The calculated degree of spin polarisation near the Fermi level, density of states near the Fermi level and net spin moment per atom of a set of crystals that contain palladium

The table below lists the degree of spin polarisation near the Fermi level, density of states near the Fermi level and net spin moment per atom of 10 crystals that contain palladium, all calculated with LDA in SIESTA 5.4.2. The structures used here come from an earlier relaxation with r2SCAN, a different method from the one used for the values.

```
crystal	structure	degree of spin polarisation (%)	DOS within 0.2 eV of the Fermi level (states/eV per atom)	net moment per atom (μB)
Mn2Pd5Pt	P4/mmm	3	1.0	1.1
MnPd3	Cu3Au type	4	1.1	1.1
CoPd3	P6_3/mmc	75	1.5	0.8
Co6NiPd	Pmm2	69	1.0	1.3
FeNi6Pd	P4/mmm	67	1.2	0.8
CoNiPd4Sn2	Pmmm	79	0.9	0.2
MnNi6Pd	P4/mmm	33	1.6	0.8
Fe5Ni2Pd2Pt	P4mm	59	0.8	1.6
CoNi6Pd	P4/mmm	75	1.4	0.7
Ni4Pd	C2/m	80	1.7	0.6
```

- Fe5Ni2Pd2Pt has the largest net spin moment per atom in the table, 1.6 μB, and CoNiPd4Sn2 the smallest net spin moment per atom, 0.2 μB.
- As a loose trend, the degree of spin polarisation near the Fermi level is lower in those crystals whose net spin moment per atom is larger.
- The trend is not without exceptions. The net spin moment per atom of Co6NiPd is larger than that of MnNi6Pd, 1.3 μB compared with 0.8 μB, but the degree of spin polarisation near the Fermi level of Co6NiPd is higher: 69 % against 33 %.